Calculated mean nearest-neighbour distance, surface energy, ionisation energy and electron affinity for films that contain indium

For 19 films that contain indium I computed the mean nearest-neighbour distance, surface energy, ionisation energy and electron affinity using LDA as implemented in VASP 6.6.1. The values are collected below.

```
crystal	crystal structure	film	mean nearest-neighbour distance (Å)	surface energy (J/m²)	ionisation energy (eV)	electron affinity (eV)
InBP2(11-20)	R3m	3.6 Å	2.022	0.3	5.55	4.41
In3As2N(11-20)	P3m1	4.0 Å	2.308	0.4	5.48	4.02
InSb(10-10)	wurtzite	11.8 Å	2.772	0.4	4.70	4.15
AlInSbP(11-20)	R3m	4.2 Å	2.438	0.5	5.54	3.90
AlInS3(10-10)	P6_3/mmc	10.2 Å	2.376	0.5	5.94	4.99
GaInBiAs(11-20)	P3m1	6.5 Å	2.536	0.5	4.92	4.53
InAlSb2(11-20)	R3m	4.4 Å	2.653	0.5	5.16	3.96
Al5InSb6(10-10)	P31m	13.1 Å	2.648	0.6	5.10	4.22
InAs(110)	zinc blende	10.7 Å	2.601	0.6	5.04	4.44
Al2In3AsP4(11-20)	R3m	4.0 Å	2.376	0.7	5.75	3.95
In5SbAs2P2(100)	I-4m2	6.4 Å	2.581	0.7	4.89	4.87
GaInAsP(11-20)	R3m	6.1 Å	2.413	0.7	5.30	5.04
GaIn2AsP2(010)	Imm2	6.1 Å	2.432	0.9	5.07	4.76
GaIn2P3(100)	Imm2	6.0 Å	2.393	0.9	5.41	5.01
InCuO2(11-20)	P6_3/mmc	8.2 Å	1.874	1.1	4.87	4.54
ScInCu2O4(11-20)	P-3m1	8.1 Å	1.862	1.2	4.64	4.08
AlInO3(11-20)	R3c	7.7 Å	1.893	1.6	6.86	5.02
InAlN2(110)	I-42d	9.9 Å	1.908	2.1	5.59	4.53
Sc2InN3(100)	C2/m	9.5 Å	2.152	2.4	4.47	4.34
```

The highest ionisation energy here belongs to AlInO3(11-20), at 6.86 eV. At the other end is Sc2InN3(100), with 4.47 eV. There is no clear tendency linking the mean nearest-neighbour distance to the ionisation energy among these crystals. In5SbAs2P2(100) and InCuO2(11-20) are almost equal in ionisation energy, at 4.89 eV and 4.87 eV. Their mean nearest-neighbour distances, 2.581 Å and 1.874 Å, are not. For the 7 entries that contain aluminium, the mean ionisation energy comes to 5.71 eV, compared with 5.03 eV for all others.